Calculated values of band gap and volume per atom are given for 13 crystals of space group R-3m that contain chlorine. All calculations were carried out in VASP at the LDA level.

| crystal | band gap (eV) | volume per atom (Å³) |
|---|---|---|
| Ag2ICl | 0.260 | 22.42 |
| LiICl2 | 1.365 | 28.75 |
| Sr2NCl | 1.629 | 21.60 |
| Rb2ICl | 3.628 | 38.25 |
| NaICl2 | 1.936 | 27.28 |
| Tl2ICl | 1.502 | 33.71 |
| Cu2ICl | 0.000 | 18.20 |
| KTlTeCl6 | 2.131 | 25.87 |
| Li2ICl | 3.148 | 20.01 |
| Cs2ICl | 3.842 | 44.55 |
| Ba2PCl | 0.836 | 32.60 |
| Li5Br2Cl3 | 5.172 | 16.70 |
| K2BrCl | 4.481 | 30.24 |

At the upper end of the range of band gap lies Li5Br2Cl3 with 5.172 eV. At the lower end lies Cu2ICl with 0.000 eV. When the crystals are ordered by band gap, the values of the volume per atom show no clear trend.